## Calculated longitudinal speed of sound and elastic constant C13 of crystals of three elements

The values below are longitudinal speed of sound and elastic constant C13 of 9 crystals of three elements, computed with EAM as implemented in LAMMPS.

```
crystal,structure,longitudinal speed of sound (km/s),C13 (GPa)
Co3Ni4Cu,P3m1,5.37,87.0
FeCo2Ni,P4/mmm,5.25,146.7
AlCoAg,P3m1,5.21,90.7
FeNi2Pd,I4/mmm,4.73,133.2
CoNi4Pd5,P-6m2,4.61,102.2
AlCuAg2,P3m1,4.30,72.9
Zr2FeAu3,R-3m,4.22,135.9
NiCu2Pt,R-3m,4.10,94.8
Fe2Ni3Au3,P-4m2,3.70,123.8
```

The data give no sign of a clear connection between longitudinal speed of sound and elastic constant C13. Of all entries, FeCo2Ni has the highest elastic constant C13, 146.7 GPa, and AlCuAg2 the lowest, 72.9 GPa.